# Crystals that contain selenium: calculated density of states near the Fermi level and net spin moment per atom

For 6 crystals that contain selenium, the density of states near the Fermi level and net spin moment per atom were calculated with vdW-DF-cx in VASP. The values are collected in the following table. Before these calculations, all structures were relaxed with PBE+D3(BJ). The column with the mean atomic mass is derived from the formula and not from any calculation.

| crystal | structure | mean atomic mass (u) | DOS within 0.2 eV of the Fermi level (states/eV per atom) | net moment per atom (μB) |
|---|---|---|---|---|
| V2Se3S | P3m1 | 61.81 | 0.488 | 0.266 |
| VGaSe2S2 | P-4m2 | 57.12 | 0.494 | 0.160 |
| VSe2 | CdI2 type | 69.63 | 0.796 | 0.000 |
| TiReSe4 | P-6m2 | 91.66 | 0.742 | 0.000 |
| NbVSe2S2 | P3m1 | 60.99 | 0.673 | 0.141 |
| VSnSe4 | P2/m | 80.92 | 0.567 | 0.121 |

A mean net spin moment per atom of 0.189 μB is found for the 3 crystals that contain sulfur, compared with 0.040 μB for the rest. For most pairs of crystals, the one with the higher density of states near the Fermi level has the smaller net spin moment per atom. One counterexample is NbVSe2S2, whose density of states near the Fermi level of 0.673 states/eV per atom is higher than that of VSnSe4 (0.567 states/eV per atom). Its net spin moment per atom of 0.141 μB is nevertheless larger than the 0.121 μB found for VSnSe4.